**Computed defect formation energy, outward shift of the neighbours and maximum shift of a host atom for scandium vacancies**

This memo covers 13 scandium vacancies. Their defect formation energy, outward shift of the neighbours and maximum shift of a host atom come from MACE-MPA-0+D3(BJ) calculations run in MACE and are given in the table that follows.

| crystal | crystal structure | defect | defect formation energy (eV) | mean outward shift of neighbours (Å) | max. shift of a host atom (Å) |
|---|---|---|---|---|---|
| Sc2Si2O7 | C2/m | Sc vacancy, cell of 32 atoms | 13.9 | 0.366 | 0.712 |
| Sc2GaInO6 | R3 | Sc vacancy (site 1 of 2), cell of 39 atoms | 12.5 | 0.194 | 0.223 |
| MgSc2S4 | spinel | Sc vacancy, cell of 27 atoms | 7.3 | 0.191 | 0.866 |
| YSc2AlO6 | Cm | Sc vacancy (site 1 of 2), cell of 29 atoms | 10.3 | 0.187 | 0.964 |
| Y2Sc2AlN5 | R3m | Sc vacancy (site 1 of 2), cell of 29 atoms | 9.3 | 0.166 | 0.167 |
| LaSc3N4 | Cmmm | Sc vacancy (site 2 of 2), cell of 31 atoms | 9.3 | 0.163 | 0.205 |
| Sc2AlInO6 | R3 | Sc vacancy (site 1 of 2), cell of 39 atoms | 12.6 | 0.145 | 0.315 |
| Sc3AlInN5 | Cm | Sc vacancy (site 3 of 3), cell of 29 atoms | 7.6 | 0.128 | 0.158 |
| Y2Sc3AlN6 | C2/m | Sc vacancy (site 2 of 2), cell of 35 atoms | 8.1 | 0.127 | 0.217 |
| ScBiTeO2 | Fmm2 | Sc vacancy, −2% biaxial strain in the (110) plane, cell of 24 atoms | 6.8 | 0.123 | 0.176 |
| Sc3InN4 | R-3m | Sc vacancy (site 1 of 2), cell of 31 atoms | 7.7 | 0.121 | 0.121 |
| ScCl3 | R-3 | Sc vacancy, +1.5% biaxial strain in the (0001) plane, cell of 31 atoms | 0.6 | 0.040 | 0.221 |
| Sc2Te3 | R-3m | Sc vacancy, cell of 34 atoms | 0.9 | −0.005 | 0.071 |

The outward shift of the neighbours spans a range from −0.005 Å for the Sc vacancy in Sc2Te3 up to 0.366 Å for the Sc vacancy in Sc2Si2O7. Sorting by outward shift of the neighbours and by defect formation energy gives broadly similar orders, since crystals with a larger outward shift of the neighbours tend to have a higher defect formation energy. The Sc vacancy in MgSc2S4 and the Sc vacancy in Sc2AlInO6 go against this tendency. The outward shift of the neighbours of the Sc vacancy in MgSc2S4 (0.191 Å) is larger than that of the Sc vacancy in Sc2AlInO6 (0.145 Å), yet its defect formation energy (7.3 eV) is lower than the defect formation energy of the Sc vacancy in Sc2AlInO6 (12.6 eV). The mean outward shift of the neighbours is 0.203 Å among the 5 crystals that contain oxygen and 0.116 Å among those that do not. Each defect is taken as neutral, and its energy is given for exchange of atoms with the pure elements.